For this part of the report, 10 crystals of four elements were calculated with PET-OMat-S in UPET, and their Debye temperature, volume per atom and Young's modulus are given in the table. It should be kept in mind that calculations of this kind cannot tell whether every one of these crystals can be made. Some have only been proposed on paper.

```
crystal             elastic Debye temperature (K)  volume per atom (Å³)  Young's modulus (GPa)
Na12Zn2SeS7 (P3m1)                            280                  22.3                   35.0
Ta2W3CN4 (Amm2)                               532                  10.7                  485.6
ZnNiC2O6 (R-3)                                590                   9.6                  155.4
Al2InB3As6 (Cm)                               396                  19.5                  119.7
YSc8AlN10 (Cmmm)                              833                  11.6                  346.6
CrAlInCu (P4mm)                               351                  15.4                  123.9
MgMn6InC2 (Fm-3m)                             444                  11.9                  162.8
TiMnZnPb (Pmm2)                               220                  17.9                   68.7
ZnCd3Te2Se2 (P3m1)                            182                  31.4                   42.2
Hf3Ti3Cr2N8 (Immm)                            573                  10.4                  325.4
```

At the top end, the Debye temperature of YSc8AlN10 was 833 K. At the bottom end was ZnCd3Te2Se2, with a Debye temperature of 182 K. When the crystals were compared, those with a higher Debye temperature mostly had a smaller volume per atom. YSc8AlN10 and Hf3Ti3Cr2N8 went against this. With 833 K, YSc8AlN10 had a higher Debye temperature than Hf3Ti3Cr2N8, which had 573 K. Even so, the volume per atom of YSc8AlN10, 11.6 Å³, was larger than that of Hf3Ti3Cr2N8, 10.4 Å³.